The table below lists the band gap on the k-point mesh and net spin moment per atom of 11 crystals of four elements, calculated with r2SCAN in VASP. The crystal structures used in these calculations had previously been relaxed with PBE+U. Gaps under 0.1 eV are given as zero. The mean atomic mass follows from the chemical formula, so it does not depend on the calculations.

\begin{tabular}{lrrrr}
\hline
crystal & structure & mean atomic mass (u) & gap on the k-point mesh (eV) & net moment per atom (μB) \\
\hline
NiBiO2F2 & C2/c & 56.28 & 0.12 & 0.500 \\
RbMnSn3O8 & Cm & 48.04 & 0.00 & 0.307 \\
CsVAgF6 & Imma & 45.08 & 0.00 & 0.111 \\
V6CdPb2O18 & R3m & 41.50 & 1.76 & 0.000 \\
CsCoNO4 & Pna2\_1 & 38.55 & 1.98 & 0.000 \\
Rb2NaCo2F7 & Fmmm & 37.06 & 1.82 & 0.000 \\
Nb2FeCoO8 & Cm & 35.72 & 0.71 & 0.083 \\
K2Co3Ge5O14 & P-1 & 35.09 & 1.06 & 0.375 \\
FeAgSi2O6 & C2/c & 31.59 & 1.49 & 0.000 \\
Li2Mn3GaO8 & P2/c & 26.89 & 0.44 & 0.714 \\
K2LiMnF6 & I4/mmm & 25.41 & 0.71 & 0.000 \\
\hline
\end{tabular}

In general, a larger band gap on the k-point mesh goes with a smaller net spin moment per atom, although the trend is not strict. Li2Mn3GaO8 and RbMnSn3O8 run against this tendency. Li2Mn3GaO8 has the larger band gap on the k-point mesh of the two (0.44 eV and 0.00 eV), while its net spin moment per atom is larger (0.714 μB and 0.307 μB).